Calculations with HSE06 in VASP gave the minimum direct gap and ionisation energy shown below for 13 films that contain sulfur. Structures: relaxed in advance with PBEsol, not with the method used for these values.

```
crystal	crystal structure	film	minimum direct gap (eV)	ionisation energy (eV)
CsSO2F(010)	Pnma	12.6 Å	5.867	7.49
Mg2SeS(010)	Pmmn	10.6 Å	3.429	5.65
Zn3Cd2SeS4(11-20)	R3m	7.9 Å	2.998	6.60
Mg3TeSeS(100)	Imm2	10.7 Å	2.952	6.05
Zn3CdHgS5(11-20)	R3m	7.8 Å	2.722	6.61
CdHgSeS(11-20)	R3m	4.2 Å	2.463	6.15
GaCuSeS(010)	Cc	7.7 Å	2.420	5.98
CdPb3S4(11-20)	R-3m	8.2 Å	2.268	5.27
In2CuPS2(100)	I-4m2	4.0 Å	1.889	5.71
Pb6SeS5(10-10)	P-3m1	3.6 Å	1.562	4.90
CdPbS2(100)	Pmn2_1	5.8 Å	1.445	5.38
SnS(110)	rock salt	8.1 Å	1.308	4.92
Cu2SnS3(010)	Cc	5.7 Å	1.287	5.58
```

The ionisation energy ranges from 4.90 eV for Pb6SeS5(10-10) to 7.49 eV for CsSO2F(010). Most crystals with a larger minimum direct gap also show a higher ionisation energy. Compare Mg2SeS(010) and CdHgSeS(11-20). The minimum direct gap is 3.429 eV for Mg2SeS(010) and 2.463 eV for CdHgSeS(11-20), and the ionisation energy is 5.65 eV for Mg2SeS(010) and 6.15 eV for CdHgSeS(11-20). The crystal with the larger minimum direct gap thus has the lower ionisation energy, against the tendency.